**Crystals that contain zirconium, calculated density, density of states near the Fermi level, phonon-limited resistivity at 300 K and formation energy**

For 13 crystals that contain zirconium, density, density of states near the Fermi level, phonon-limited resistivity at 300 K and formation energy were calculated with PBEsol using the unnamed code. The results are listed below. Calculations like these say nothing about whether every crystal here can be made, and some are known only on paper.

\begin{tabular}{lrrrr}
\hline
crystal & density (g/cm³) & DOS within 0.2 eV of the Fermi level (states/eV per atom) & resistivity from phonons at 300 K (μΩ cm) & formation energy (eV/atom) \\
\hline
ZrHf2C3 (P-3m1) & 10.819 & 0.144 & 15 & -0.9817 \\
ZrHfC2 (R-3m) & 9.778 & 0.151 & 15 & -0.9696 \\
ZrHfCN (R3m) & 10.179 & 0.240 & 11 & -1.4893 \\
ZrNi3 (P6\_3/mmc) & 8.791 & 0.269 & 21 & -0.4933 \\
ZrHfN2 (P4/nmm) & 10.653 & 0.300 & 12 & -1.9048 \\
ZrHfN2 (R-3m) & 10.651 & 0.312 & 13 & -1.9142 \\
ZrHf2NbN4 (I-4m2) & 10.989 & 0.372 & 29 & -1.7161 \\
Zr3Al3NiCu2 (P-62m) & 6.246 & 0.533 & 64 & -0.5454 \\
ZrNi2Si2 (I4/mmm) & 6.559 & 0.594 & 12 & -0.9001 \\
ZrZnNi4 (F-43m) & 8.705 & 0.614 & 35 & -0.4374 \\
Zr3N (P6\_322) & 6.731 & 0.692 & 52 & -1.0293 \\
Zr3Al3Cu2Rh (P-62m) & 6.551 & 0.804 & 59 & -0.5981 \\
ZrNi4Sn (F-43m) & 9.246 & 0.955 & 84 & -0.4259 \\
\hline
\end{tabular}

At the top of the phonon-limited resistivity at 300 K range is ZrNi4Sn with 84 μΩ cm. At the bottom is ZrHfCN with 11 μΩ cm. Phonon-limited resistivity at 300 K and density of states near the Fermi level tend to rise together: where phonon-limited resistivity at 300 K is higher, density of states near the Fermi level is usually higher. An exception: ZrNi3 has a phonon-limited resistivity at 300 K of 21 μΩ cm against 12 μΩ cm for ZrNi2Si2, so the higher value, but a density of states near the Fermi level of 0.269 states/eV per atom against 0.594 states/eV per atom, which is lower. The 6 crystals that contain hafnium have a mean phonon-limited resistivity at 300 K of 16 μΩ cm. The others average 47 μΩ cm.